Calculated surface energy and mean nearest-neighbour distance of films with (010) faces

We calculated the surface energy and mean nearest-neighbour distance of 12 films with (010) faces with PBEsol, using VASP. The values are collected below.

| crystal | crystal structure | film | surface energy (J/m²) | mean nearest-neighbour distance (Å) |
|---|---|---|---|---|
| GaIn2(010) | Fmmm | 7.2 Å | 0.438 | 3.0102 |
| TiTaAl4(010) | Amm2 | 7.8 Å | 1.952 | 2.7322 |
| Ta2WMo2(010) | Fmmm | 6.8 Å | 3.068 | 2.7127 |
| LaSi(010) | Pnma | 4.0 Å | 1.032 | 2.6749 |
| TaAgW3(010) | Cm | 6.8 Å | 2.768 | 2.6652 |
| ZnCdSe2(010) | Cm | 8.3 Å | 0.303 | 2.4520 |
| AlIn2AsP2(010) | Cm | 6.2 Å | 0.758 | 2.4343 |
| TiPdSi2(010) | P2_1/m | 5.3 Å | 1.593 | 2.4282 |
| Al2InAs2P(010) | Cm | 6.1 Å | 0.805 | 2.4173 |
| Fe2Co(010) | Fmmm | 6.0 Å | 2.709 | 2.3886 |
| AlGaInP3(010) | Imm2 | 7.9 Å | 0.824 | 2.3734 |
| AlGa2In2P5(010) | Cm | 4.0 Å | 0.646 | 2.3338 |

The mean nearest-neighbour distance is largest for GaIn2(010) and smallest for AlGa2In2P5(010), with values of 3.0102 Å and 2.3338 Å. In this set, the mean nearest-neighbour distance does not follow the surface energy in any clear way.